Table of work function and density of states near the Fermi level for films with (001) faces

This table holds calculated work function and density of states near the Fermi level for 12 films with (001) faces. The method is r2SCAN, and the program is VASP. Structure relaxation was done separately, with PBEsol.

| crystal | crystal structure | film | work function (eV) | DOS within 0.2 eV of the Fermi level (states/eV per atom) |
|---|---|---|---|---|
| AlW2(001) | Fmmm | 19.6 Å | 5.705 | 0.7 |
| PdAs2(001) | – | 9 Å, As at the surface | 4.984 | 0.4 |
| Pd4Se(001) | P-42_1c | 11.3 Å | 4.716 | 0.6 |
| CoNi(001) | Fd-3m | 6.9 Å | 4.668 | 1.1 |
| Al2Cu3(001) | C2/m | 15.5 Å | 4.447 | 0.3 |
| AlMoB(001) | Cmcm | 4.6 Å | 4.373 | 0.6 |
| SnBi(001) | – | 10 Å, Sn at the surface | 4.067 | 0.5 |
| Ta2WSi6(001) | C222 | 13.1 Å | 3.981 | 0.5 |
| TiPt(001) | Pmma | 9.6 Å | 3.929 | 1.0 |
| Mo(001) | – | 11 Å, Mo at the surface | 3.843 | 0.9 |
| TaNb2C3(001) | I4/mmm | 20.0 Å | 3.524 | 0.3 |
| Ti2NbN3(001) | Immm | 18.2 Å | 3.318 | 0.4 |

The work function ranges from 3.318 eV for Ti2NbN3(001) up to 5.705 eV for AlW2(001). In this table the work function and the density of states near the Fermi level show no clear relation. The work function of Pd4Se(001) is 4.716 eV, that of CoNi(001) 4.668 eV, close to each other. Yet the density of states near the Fermi level is 0.6 states/eV per atom for Pd4Se(001) and 1.1 states/eV per atom for CoNi(001). Of the crystals here, 3 contain aluminium. The work function averages 4.842 eV among them and 4.114 eV among the rest.